## Density, maximum zone-centre phonon frequency without LO shift and minimum optical phonon frequency of crystals of two elements

For 19 crystals of two elements we calculated the density, maximum zone-centre phonon frequency without LO shift and minimum optical phonon frequency with PET-OMAD-S in UPET 0.3.1, and the results are gathered in the table below.

| crystal | structure | density (g/cm³) | max. phonon at Γ, no LO shift (cm⁻¹) | min. optical phonon at Γ (cm⁻¹) |
|---|---|---|---|---|
| Hf2Ta3 | C2/m | 15.708 | 136 | 48 |
| VPt | Pmma | 14.844 | 265 | 96 |
| LaAu3 | P4/mmm | 13.873 | 120 | −37 |
| Nb3W2 | Fmmm | 12.816 | 198 | 66 |
| Bi4Sb | I4/mmm | 10.913 | 75 | 35 |
| PtGe2 | fluorite | 10.481 | 170 | 160 |
| GaRh | P2_13 | 10.387 | 252 | 94 |
| Hg3As2 | Pn-3m | 9.434 | 134 | −40 |
| HfSi2 | I4/mmm | 8.242 | 293 | 184 |
| HgS | P6_3mc | 7.629 | 286 | 18 |
| SnO2 | Pa-3 | 7.501 | 625 | 96 |
| SnO2 | P4_2/mnm | 6.848 | 723 | 56 |
| YGa3 | Cu3Au type | 6.640 | 203 | 86 |
| ZrO2 | P4_2/nmc | 6.154 | 632 | 120 |
| CuBr | Pa-3 | 6.152 | 193 | 44 |
| SnO2 | I4_1/amd | 6.078 | 719 | 142 |
| Ti2Fe | I4/mcm | 5.826 | 290 | 131 |
| Si7Ge5 | P3m1 | 3.684 | 479 | 45 |
| LiC6 | P6/mmm | 2.220 | 1399 | 231 |

As a rule of thumb for this table, a higher density goes along with a lower maximum zone-centre phonon frequency without LO shift, though not in every case. The tendency does not hold for VPt and Hg3As2. Although the density of VPt is higher (14.844 g/cm³ against 9.434 g/cm³), its maximum zone-centre phonon frequency without LO shift is higher than that of Hg3As2 (265 cm⁻¹ against 134 cm⁻¹). HfSi2 and CuBr also go against the tendency. The density of HfSi2 is higher at 8.242 g/cm³, compared with 6.152 g/cm³ for CuBr, but its maximum zone-centre phonon frequency without LO shift is higher, 293 cm⁻¹ against 193 cm⁻¹. Looking at the maximum zone-centre phonon frequency without LO shift, the values span from 75 cm⁻¹ for Bi4Sb to 1399 cm⁻¹ for LiC6. The phonon frequencies below follow the usual convention of writing imaginary values as negative ones, which means that a structure with a negative entry is not stable in this form.